**Table of Fermi velocity, lattice parameter c and density of states near the Fermi level for crystals of space group R3m that contain carbon**

This table gives Fermi velocity, lattice parameter c and density of states near the Fermi level for 7 crystals of space group R3m that contain carbon. Calculations done in VASP at the revTPSS level.

| crystal | mean Fermi velocity (×10⁵ m/s) | c (Å) | DOS within 0.2 eV of the Fermi level (states/eV per atom) |
|---|---|---|---|
| TaAlSiC | 6.53 | 19.7301 | 0.254 |
| TiTaCN | 6.78 | 15.1675 | 0.329 |
| TiNbCN | 6.38 | 15.2149 | 0.340 |
| TiVCN | 4.35 | 14.5965 | 0.413 |
| HfWSiC | 3.90 | 19.0351 | 0.418 |
| HfTaSiC | 4.67 | 20.0991 | 0.544 |
| ZrTaSiC | 4.35 | 20.1351 | 0.596 |

Largest value of density of states near the Fermi level is for ZrTaSiC (0.596 states/eV per atom). Smallest is for TaAlSiC (0.254 states/eV per atom). As Fermi velocity goes up, density of states near the Fermi level mostly goes down. A few rows do not fit. Compare HfTaSiC and TiVCN. HfTaSiC has the higher Fermi velocity, 4.67 ×10⁵ m/s against 4.35 ×10⁵ m/s. But its density of states near the Fermi level is higher, 0.544 states/eV per atom against 0.413 states/eV per atom. Density of states near the Fermi level along one group of the periodic table: TiVCN 0.413 states/eV per atom, TiNbCN 0.340 states/eV per atom, TiTaCN 0.329 states/eV per atom. Steady fall.